## Table of maximum shift of a host atom, maximum atomic spin moment and density of states near the Fermi level for point defects in crystals that contain iron

This table covers 6 point defects in crystals that contain iron. For each it gives maximum shift of a host atom, maximum atomic spin moment and density of states near the Fermi level, as calculated with rev-vdW-DF2 using VASP 6.6.1.

| crystal | crystal structure | defect | max. shift of a host atom (Å) | max. spin moment of an atom (μB) | DOS within 0.4 eV of the Fermi level (states/eV per atom) |
|---|---|---|---|---|---|
| NbFeSe4 | P-6m2 | Nb-on-Fe antisite, cell of 24 atoms | 0.153 | 1.244 | 0.6 |
| VFeTe4 | P-6m2 | Te vacancy (next to 3 Fe), cell of 23 atoms | 1.506 | 1.435 | 0.8 |
| FeTe | P4/nmm | Fe vacancy, cell of 31 atoms | 0.109 | 2.120 | 0.8 |
| FeRuCl6 | P-31m | Fe interstitial, cell of 25 atoms | 0.178 | 3.572 | 0.9 |
| FeI3 | P6_3/mcm | I interstitial, cell of 25 atoms | 0.865 | 3.264 | 0.9 |
| FeI2 | CdI2 type | Fe vacancy, cell of 23 atoms | 0.057 | 3.419 | 1.1 |

The density of states near the Fermi level is highest for the Fe vacancy in FeI2 (1.1 states/eV per atom) and lowest for the Nb-on-Fe antisite in NbFeSe4 (0.6 states/eV per atom). The maximum atomic spin moment and the density of states near the Fermi level tend to go together. A larger maximum atomic spin moment usually comes with a higher density of states near the Fermi level. Compare the Fe interstitial in FeRuCl6 and the Fe vacancy in FeI2. The maximum atomic spin moment is larger for the Fe interstitial in FeRuCl6 (3.572 μB) than for the Fe vacancy in FeI2 (3.419 μB). The density of states near the Fermi level is lower for the Fe interstitial in FeRuCl6 (0.9 states/eV per atom) than for the Fe vacancy in FeI2 (1.1 states/eV per atom).